## Crystals that contain zinc, calculated effective hole mass and volume per atom

The table below lists the effective hole mass and volume per atom of 18 crystals that contain zinc, calculated with r2SCAN+rVV10 in the unnamed plane-wave code. Unlike the other columns, the mean atomic mass followed directly from the formula.

| crystal | mean atomic mass (u) | hole mass (mₑ) | volume per atom (Å³) |
|---|---|---|---|
| ZnSnSe2 (P-6m2) | 85.5 | 0.411 | 30.4 |
| ZnBe3Te3S (R3m) | 63.4 | 0.321 | 21.6 |
| Mg2Zn2Cd2Se5S (P3m1) | 69.3 | 0.475 | 25.0 |
| CaZnSn2O4 (P4mm) | 50.9 | 0.926 | 14.8 |
| ZnPbSe2 (P3m1) | 107.6 | 0.461 | 29.2 |
| Mg2Zn3CdSe5S (P3m1) | 65.3 | 0.485 | 24.0 |
| HfTiZn2O6 (R3) | 45.3 | 2.296 | 10.8 |
| ZnSiPbSe4 (I-4) | 88.1 | 0.736 | 28.4 |
| Mg4Zn3O7 (C2/m) | 29.0 | 1.417 | 9.4 |
| Zn2AlInO5 (P6_3/mmc) | 39.2 | 1.298 | 11.3 |
| Zn2HgSe3 (P1) | 94.7 | 0.480 | 22.1 |
| ZnS (wurtzite) | 48.7 | 0.491 | 19.4 |
| ZnSnPbSe4 (I-4) | 101.0 | 1.212 | 30.6 |
| TiZn2PbO6 (R3) | 48.2 | 2.428 | 11.1 |
| ZnHgI4 (P-4m2) | 128.9 | 0.603 | 37.9 |
| ZnSnTe2 (P-6m2) | 109.8 | 0.628 | 37.4 |
| ZnSeO4 (I4_1/a) | 34.7 | 2.478 | 11.4 |
| Mg2ZnCd3Se5S (P3m1) | 73.2 | 0.433 | 26.0 |

On the whole, the mean atomic mass tended to be higher where the volume per atom was larger. Mg2ZnCd3Se5S and Zn2HgSe3 went against the tendency. The volume per atom was larger for Mg2ZnCd3Se5S (26.0 Å³) than for Zn2HgSe3 (22.1 Å³), while the mean atomic mass of Mg2ZnCd3Se5S (73.2 u) was lower than that of Zn2HgSe3 (94.7 u).

Of the crystals in the table, ZnHgI4 had the largest volume per atom (37.9 Å³) and Mg4Zn3O7 the smallest volume per atom (9.4 Å³). The mean volume per atom was 11.5 Å³ among the 6 crystals that contain oxygen and 27.7 Å³ among the rest.